The table below lists the minimum direct gaps of 16 crystals that contain antimony, calculated with PBE in SIESTA. The geometries come from an earlier relaxation with PBEsol. As a quantity determined by the formula, the mean atomic mass is not among the calculated results.

| crystal | structure | minimum direct gap (eV) | mean atomic mass (u) |
|---|---|---|---|
| TaSbO5 | Cmcm | 0.791 | 54.7 |
| Al2Ga2InSb5 | R3m | 0.181 | 91.7 |
| Sb3N5 | Cmcm | 0.186 | 54.4 |
| Al4Sb3P | P-43m | 0.975 | 63.0 |
| CsKAgSbCl6 | P4/nmm | 2.133 | 61.4 |
| Al6SbAs5 | P31m | 1.495 | 54.9 |
| MgGeSb2 | Pna2_1 | 0.393 | 85.1 |
| Al2In2SbAs3 | R3m | 0.277 | 78.8 |
| InNi2SbO6 | R3 | 0.274 | 45.0 |
| Ba2LaSbO6 | R-3 | 4.015 | 63.1 |
| AlGaSbP | R3m | 0.533 | 62.4 |
| YSb5O12 | R-3m | 3.236 | 49.4 |
| ScPb2SbO6 | Fm-3m | 2.709 | 67.7 |
| Al5SbAs4 | R3m | 0.919 | 55.6 |
| ZnCdSb2O7 | Imma | 0.697 | 48.5 |
| AlGa4Sb5 | R3m | 0.303 | 91.5 |

The minimum direct gap and the mean atomic mass of these crystals show no evident connection.